Crystals that contain arsenic: mean nearest-neighbour distance, band gap and density

For this report, 14 crystals that contain arsenic were studied. Their mean nearest-neighbour distance, band gap and density, as calculated with MS2 in GPAW 26.7.0, are shown in the table. Unlike the other columns, the mean atomic mass was not calculated in the runs but simply worked out from the formula.

```
crystal         structure  mean nearest-neighbour distance (Å)  band gap (eV)  density (g/cm³)  mean atomic mass (u)
CaCd2As2            P-3m1                                2.770           0.53              5.8                    83
In4SbAs3            P-43m                                2.668           0.00              5.6                   101
GeAs            rock salt                                2.666           0.00              6.5                    74
TaAs              WC type                                2.603           0.00             12.5                   128
In3As2P              P3m1                                2.593           0.29              5.3                    88
AlGaInSb2As            Cm                                2.574           0.67              5.1                    88
AlInAs2             P-4m2                                2.511           1.19              4.8                    73
Ga6SbAs5             P3m1                                2.480           0.00              5.3                    76
GaInAsP              Pmm2                                2.464           0.68              5.0                    73
Rh2As        antifluorite                                2.462           0.00             10.1                    94
AlAs             wurtzite                                2.460           2.11              3.7                    51
BeGeAs2             I-42d                                2.297           0.98              4.9                    58
AlBAs2              P-4m2                                2.217           1.05              4.3                    47
Ga3InAs2N2             Pm                                2.122           0.00              5.8                    63
```

TaAs has the highest density in the table (12.5 g/cm³), while the lowest density belongs to AlAs (3.7 g/cm³). In most cases, a crystal with a higher density has a smaller band gap. CaCd2As2 and Ga6SbAs5 go against this tendency. CaCd2As2 has the higher density of the two (5.8 g/cm³ against 5.3 g/cm³), but its band gap (0.53 eV) is larger than that of Ga6SbAs5 (0.00 eV).